The table lists the effective hole mass, band gap and effective electron mass of 7 crystals of space group C2/m, all calculated with LDA in SIESTA 5.4.2. Before these calculations, the structures had been relaxed with r2SCAN+D3(BJ).

| crystal | hole mass (mₑ) | band gap (eV) | electron mass (mₑ) |
|---|---|---|---|
| Pt2Sn3S10 | 1.159 | 1.22 | 0.70 |
| Zr4HfPtS12 | 0.898 | 0.79 | 0.70 |
| BiI | 0.709 | 0.63 | 0.16 |
| PtSn2S6 | 0.620 | 1.13 | 0.43 |
| BiSbSe3 | 0.517 | 0.30 | 0.14 |
| PtSn2Se2S4 | 0.445 | 0.45 | 0.32 |
| Ga3Te2S | 0.429 | 0.91 | 0.29 |

Split the table: the 4 crystals that contain platinum average 0.54 mₑ in effective electron mass, the remaining ones 0.20 mₑ. As the effective electron mass goes up, the band gap mostly goes up with it. Compare Zr4HfPtS12 and PtSn2S6. The effective electron mass of Zr4HfPtS12 is larger (0.70 mₑ against 0.43 mₑ), but its band gap is smaller (0.79 eV against 1.13 eV).